## Crystals of three elements and their densities

Calculated values of densities are reported here for 6 crystals of three elements. They were obtained with the unnamed plane-wave code at the PBE level. The mean atomic mass requires no calculation, being determined by the composition of each crystal.

| crystal | structure | density (g/cm³) | mean atomic mass (u) |
|---|---|---|---|
| Sc3BP2 | P-3m1 | 3.284 | 34.6 |
| Sc2AlF3 | P6/mmm | 2.760 | 29.0 |
| CrAu3P | Pm-3m | 10.609 | 134.8 |
| La2Y2O | P-3m1 | 5.809 | 94.3 |
| CdSiP2 | chalcopyrite | 3.878 | 50.6 |
| ReSbC3 | P6/mmm | 6.288 | 68.8 |

- Across the table, the density is highest for CrAu3P (10.609 g/cm³) and lowest for Sc2AlF3 (2.760 g/cm³).
- The mean atomic mass and the density are positively correlated in this set, in that a higher mean atomic mass usually goes together with a higher density.
- A comparison of La2Y2O and ReSbC3 runs against this tendency. La2Y2O has the higher mean atomic mass of the two (94.3 u against 68.8 u), while its density (5.809 g/cm³) is lower than that of ReSbC3 (6.288 g/cm³).
- La2Y2O has heavier atoms than ReSbC3 but is nonetheless less dense. The explanation lies in the volume per atom, 27.0 Å³ against 18.2 Å³, as density is obtained by dividing the mean atomic mass by this volume.